## Calculated density of states near the Fermi level, work function and mean nearest-neighbour distance of films with (100) faces

The table below lists the calculated density of states near the Fermi level, work function and mean nearest-neighbour distance of 14 films with (100) faces. All values were obtained with PBEsol in VASP.

| crystal | crystal structure | film | DOS within 0.2 eV of the Fermi level (states/eV per atom) | work function (eV) | mean nearest-neighbour distance (Å) |
|---|---|---|---|---|---|
| Hf4CdPt(100) | C2/m | 5.6 Å | 2.05 | 3.94 | 2.8272 |
| Ni4Pt(100) | C2/m | 3.6 Å | 2.03 | 4.93 | 2.3955 |
| Ti3Nb(100) | I4/mmm | 7.8 Å | 1.86 | 4.16 | 2.6827 |
| ZrTi(100) | Pmmn | 9.2 Å | 1.38 | 3.22 | 2.8367 |
| CoNiCu(100) | – | 12 Å, Co at the surface | 1.13 | 5.31 | 2.4272 |
| TiCd(100) | P4/nmm | 8.6 Å | 1.05 | 3.90 | 2.7616 |
| TiSi(100) | Pnma | 6.5 Å | 0.59 | 3.04 | 2.4277 |
| AlNi(100) | C2/m | 21.4 Å | 0.56 | 4.55 | 2.4251 |
| TiPdSi2(100) | P2_1/m | 9.7 Å | 0.50 | 4.60 | 2.4352 |
| OsO2(100) | rutile | 8.9 Å | 0.49 | 5.40 | 1.9380 |
| PdPtSi(100) | I-4m2 | 8.1 Å | 0.43 | 5.07 | 2.4101 |
| NiPdSiGe(100) | Pmn2_1 | 6.9 Å | 0.41 | 4.64 | 2.3196 |
| ZnCu2(100) | I4/mmm | 3.9 Å | 0.35 | 4.27 | 2.4793 |
| Sr5Al12In8(100) | – | 11 Å, In at the surface | 0.29 | 3.87 | 2.8203 |

At the upper end of the mean nearest-neighbour distance column stands ZrTi(100) with 2.8367 Å. At the lower end stands OsO2(100) with 1.9380 Å. The mean nearest-neighbour distance and the work function tend to move in opposite directions: a larger mean nearest-neighbour distance usually comes with a smaller work function. Not every pair follows the rule. For Hf4CdPt(100) the mean nearest-neighbour distance is 2.8272 Å and for TiSi(100) it is 2.4277 Å, yet the work function of Hf4CdPt(100) (3.94 eV) is larger than that of TiSi(100) (3.04 eV). The same kind of deviation is seen between CoNiCu(100) and NiPdSiGe(100). The mean nearest-neighbour distance of CoNiCu(100) is larger than that of NiPdSiGe(100) (2.4272 Å and 2.3196 Å), and yet the work function of CoNiCu(100) is larger, at 5.31 eV against 4.64 eV.